## Crystals of space group Pa-3: mean nearest-neighbour distance, elastic constant C12 and formation energy

In this section I turn to 12 crystals of space group Pa-3. Their mean nearest-neighbour distance, elastic constant C12 and formation energy, as listed below, come from calculations with r2SCAN that I carried out in VASP. Note that only the mean atomic mass is not calculated here: it is determined by the formula.

| crystal | mean nearest-neighbour distance (Å) | mean atomic mass (u) | C12 (GPa) | formation energy (eV/atom) |
|---|---|---|---|---|
| AlAs | 2.409 | 50.95 | 41.8 | -0.454 |
| AlSb | 2.639 | 74.37 | 31.0 | -0.123 |
| PdAs2 | 2.454 | 85.42 | 58.0 | -0.364 |
| NiP2 | 2.205 | 40.21 | 43.3 | -0.418 |
| PdSe2 | 2.468 | 88.12 | 88.0 | -0.288 |
| IrO2 | 2.006 | 74.74 | 239.3 | -0.860 |
| PtP2 | 2.252 | 85.68 | 70.4 | -0.796 |
| PdP2 | 2.248 | 56.12 | 58.0 | -0.445 |
| PtAs2 | 2.448 | 114.97 | 64.0 | -0.607 |
| InAs | 2.620 | 94.87 | 35.8 | -0.271 |
| RuO2 | 1.983 | 44.36 | 212.9 | -1.161 |
| PtSb2 | 2.696 | 146.20 | 55.4 | -0.541 |

A higher formation energy goes, in most cases, with a lower elastic constant C12. I note an exception in PdSe2 and PtSb2. Although PdSe2 has a higher formation energy (-0.288 eV/atom) than PtSb2 (-0.541 eV/atom), its elastic constant C12 of 88.0 GPa is higher than the 55.4 GPa found for PtSb2. The highest elastic constant C12 in the table belongs to IrO2 and the lowest to AlSb. In the series NiP2 43.3 GPa, PdP2 58.0 GPa, PtP2 70.4 GPa, where only one element changes, passing down a group of the periodic table, the elastic constant C12 rises at each step.